# Crystals of space group P4/mmm, with calculated Fermi velocity and density

The data cover 12 crystals of space group P4/mmm. Their Fermi velocity and density were computed in VASP at the PBE level. PBE tends to overestimate volumes slightly. Densities from PBE are correspondingly slightly low.

| crystal | mean Fermi velocity (×10⁵ m/s) | density (g/cm³) |
|---|---|---|
| MnNi3 | 2.0 | 8.575 |
| Ti2MnCo | 2.7 | 6.655 |
| HfWC2 | 7.6 | 14.135 |
| TiNbSi2 | 3.7 | 4.872 |
| CoRu2Mo | 3.9 | 11.066 |
| Al3Co | 5.8 | 4.093 |
| InFeCo2 | 4.7 | 8.940 |
| AlMo | 6.6 | 6.631 |
| InCuTe2 | 6.7 | 6.920 |
| GaAgTeSe | 7.9 | 6.845 |
| PdMoSi2 | 3.9 | 7.563 |
| AlCu2Mo | 6.2 | 7.718 |

- The density ranges from 4.093 g/cm³ for Al3Co to 14.135 g/cm³ for HfWC2.
- In this table, the Fermi velocity does not follow the density in any clear way.
- The density is almost equal for Ti2MnCo (6.655 g/cm³) and AlMo (6.631 g/cm³). The Fermi velocity is 2.7 ×10⁵ m/s for Ti2MnCo and 6.6 ×10⁵ m/s for AlMo.